Crystals that contain palladium: formation energy, volume per atom and density

Calculations with the unnamed plane-wave code at the PBEsol level furnish the formation energy, volume per atom and density of the 12 crystals that contain palladium collected in the following table.

```
crystal              formation energy (eV/atom)  volume per atom (Å³)  density (g/cm³)
Pd3C (R-3c)                                0.13                12.809           10.737
CoPdSi (Amm2)                             −0.48                12.562            8.523
La3Pd3As4 (I-43d)                         −1.02                21.535            7.986
Ni6Cu2PdSn3 (P-3m1)                       −0.20                13.075            9.967
Ni3PdSi3Ge (Pm)                           −0.53                12.844            7.101
NiPdGe2 (Pmc2_1)                          −0.43                14.451            8.916
NbPdSi2 (Pmma)                            −0.52                14.720            7.205
AgAu2PdPt2 (Amm2)                          0.00                15.815           17.472
InAu4Pd7 (P-43m)                           0.26                18.891           12.069
Al5CoPd3 (Imm2)                           −0.62                13.935            6.793
Mn4Fe3Pd3Pt2 (P2/m)                        0.02                13.481           11.257
NiAuPd2Si4 (Pm)                           −0.41                14.449            8.344
```

Of the crystals in the table, InAu4Pd7 has the highest formation energy, at 0.26 eV/atom, and La3Pd3As4 the lowest, at −1.02 eV/atom. There is a general tendency for the density to be higher in those crystals whose formation energy is higher. Compare Pd3C with AgAu2PdPt2: the formation energy is higher for Pd3C (0.13 eV/atom, against 0.00 eV/atom), whereas the density is lower (10.737 g/cm³, against 17.472 g/cm³). A mean formation energy of −0.05 eV/atom is found for the 3 crystals that contain gold, and one of −0.41 eV/atom for the remaining crystals.